### Crystals that contain rubidium: density, volume per atom and formation energy

GPAW 26.7.0 calculations with WC provided the density, volume per atom and formation energy of the 6 crystals that contain rubidium in the table. Values of the mean atomic mass were not calculated but follow from the composition stated in the formula.

<table>
<tr><th>crystal</th><th>structure</th><th>density (g/cm³)</th><th>mean atomic mass (u)</th><th>volume per atom (Å³)</th><th>formation energy (eV/atom)</th></tr>
<tr><td>Rb2PtSi2</td><td>P-3m1</td><td>3.5</td><td>84</td><td>39.93</td><td>0.041</td></tr>
<tr><td>Rb2InAuBr6</td><td>Fm-3m</td><td>4.9</td><td>96</td><td>32.37</td><td>-1.140</td></tr>
<tr><td>RbBiS2</td><td>R-3m</td><td>5.3</td><td>90</td><td>28.04</td><td>-0.816</td></tr>
<tr><td>Rb2CdHgF6</td><td>Fm-3m</td><td>5.5</td><td>60</td><td>17.98</td><td>-2.182</td></tr>
<tr><td>RbBiTe2</td><td>R-3m</td><td>6.0</td><td>137</td><td>37.72</td><td>-0.591</td></tr>
<tr><td>RbBi2</td><td>cubic Laves</td><td>7.7</td><td>168</td><td>36.19</td><td>-0.308</td></tr>
</table>

Rb2PtSi2 has the highest formation energy in the table, 0.041 eV/atom. The lowest value, -2.182 eV/atom, belongs to Rb2CdHgF6. A larger volume per atom tends to accompany a higher formation energy, though not in every case. Contrary to this tendency, the formation energy of Rb2InAuBr6 (-1.140 eV/atom) is lower than that of RbBiS2 (-0.816 eV/atom), even though the volume per atom of Rb2InAuBr6 (32.37 Å³) is larger than that of RbBiS2 (28.04 Å³).